Calculations with r2SCAN in the unnamed plane-wave code yield the band gaps for 13 crystals that contain selenium. These values make up the table. The crystal structures had been relaxed beforehand with a different method, PBE. The column of mean atomic masses is taken from the formulas rather than computed.

```
crystal        structure  band gap (eV)  mean atomic mass (u)
Pb4TeSeS2            R3m           0.81                   137
MnHgSe2              R3m           0.00                   103
ZrHf2SnSe8           R3m           0.00                   100
K2Au2GeSe4          Fddd           1.59                    96
Zn2CdHgSe4          Pmm2           0.70                    95
Hf2Sn2TeSe2S5         P1           0.00                    87
Mg2CdHgSe4          Pmm2           1.38                    85
HfTi2VSe8           Pmmm           0.00                    80
Cu3SbSe4           I-42m           0.00                    79
Al2Se3              P6_1           2.73                    58
Li6WSiSe8          P-42m           0.00                    55
K4ZnSeC              R3m           0.17                    45
GeSe2O6           P2_1/c           3.71                    36
```

The 3 crystals that contain hafnium have a mean band gap of 0.00 eV. The others average 1.11 eV. In these data, the mean atomic mass and the band gap appear unrelated.